Debye temperature, density and Young's modulus of crystals of three elements

The Debye temperature, density and Young's modulus shown here for 9 crystals of three elements were not measured but calculated, with PBE as implemented in VASP.

| crystal | structure | elastic Debye temperature (K) | density (g/cm³) | Young's modulus (GPa) |
|---|---|---|---|---|
| Ag4SeS | Amm2 | 129.42 | 6.3 | 21 |
| K4SeS | P4/mmm | 210.83 | 2.0 | 23 |
| Y2CdSe4 | spinel | 207.69 | 4.9 | 48 |
| SrHgN | P4_2/mmc | 195.74 | 7.4 | 54 |
| LiIn2Rh | Heusler | 275.61 | 8.1 | 98 |
| AlRuO3 | cubic perovskite | 568.82 | 5.8 | 205 |
| ScAlO3 | R3c | 762.58 | 4.0 | 248 |
| Ti2NbB6 | R-3m | 1060.94 | 5.3 | 550 |
| Ti2TaB6 | R-3m | 929.61 | 7.2 | 569 |

Of the crystals in the table, Ti2TaB6 had the highest Young's modulus, at 569 GPa, and Ag4SeS the lowest, at 21 GPa. Crystals with a higher Young's modulus generally also had a higher Debye temperature.

This did not hold for SrHgN and K4SeS. The Young's modulus of SrHgN, 54 GPa, exceeded that of K4SeS, 23 GPa, but the Debye temperature of SrHgN was lower, at 195.74 K against 210.83 K. The 3 crystals that contain selenium had a mean Young's modulus of 31 GPa, against 287 GPa for the others.